The table below lists the band gap, effective electron mass and volume per atom of 13 crystals that contain lanthanum, as calculated with PBE in VASP. It should be kept in mind that the mean atomic mass is determined by the formula, not by the calculations.

```
crystal,band gap (eV),electron mass (mₑ),volume per atom (Å³),mean atomic mass (u)
LaLuSc2O6 (P4/mmm),2.73,0.7,13.14,49.98
LaYZnO4 (I4mm),0.74,0.6,13.44,51.03
La4Hf3O12 (R-3),4.30,2.0,13.85,67.53
LaScO3 (P-3m1),3.02,1.8,13.99,46.37
La3ScO6 (P3m1),3.36,1.6,15.34,55.77
La3LuO6 (P3m1),3.83,1.7,15.64,68.77
SrLaTlWO6 (F-43m),2.27,0.7,16.10,71.07
LaLu2BiO6 (P-3m1),1.30,0.5,16.11,79.38
La2ZrS2N2 (P-6m2),0.39,0.3,20.72,65.88
La4Se3N2 (Pnnm),1.13,1.1,26.27,91.17
LaAgTeSe (P2_1/c),0.66,0.3,27.15,113.34
LaLuSe3 (P2_1/m),1.46,0.6,30.15,110.16
La2TeS2 (P-3m1),1.87,0.7,30.45,93.91
```

As a rule, though with some exceptions, the crystals with a larger band gap are also those with a larger effective electron mass. One departure concerns LaLuSc2O6 and La4Se3N2. With a band gap of 2.73 eV, LaLuSc2O6 exceeds La4Se3N2 (1.13 eV), while its effective electron mass, at 0.7 mₑ, is smaller than that of La4Se3N2, at 1.1 mₑ. Of the crystals in the table, 8 contain oxygen. Their mean effective electron mass is 1.2 mₑ, while that of the remaining crystals is 0.6 mₑ.